The table below lists the density and volume per atom of 7 crystals of space group P-3m1, which I calculated with PBE in the unnamed plane-wave code. The mean atomic mass did not need a calculation and simply followed from the chemical formula.

| crystal | mean atomic mass (u) | density (g/cm³) | volume per atom (Å³) |
|---|---|---|---|
| BaMg2H3 | 31.5 | 3.3 | 15.8 |
| Rb2BaS2 | 74.5 | 3.4 | 36.4 |
| Y3F2 | 60.9 | 4.5 | 22.5 |
| Sn3Se2S | 91.0 | 5.6 | 26.8 |
| Ag3B4 | 52.4 | 6.0 | 14.5 |
| Cd2As3 | 89.9 | 6.5 | 23.0 |
| TaN | 97.5 | 12.7 | 12.7 |

The density ranged from 3.3 g/cm³ for BaMg2H3 up to 12.7 g/cm³ for TaN. There was a general tendency for a higher mean atomic mass to go with a higher density.

This did not hold for Rb2BaS2 compared with Ag3B4. With a higher mean atomic mass of 74.5 u against 52.4 u, Rb2BaS2 still had a lower density, 3.4 g/cm³ against 6.0 g/cm³. Although the atoms of Rb2BaS2 were heavier on average, its density was lower than that of Ag3B4. The volume per atom explained this: 36.4 Å³ for Rb2BaS2 compared with 14.5 Å³ for Ag3B4. Since density is mass over that volume, the extra room outweighed the heavier atoms.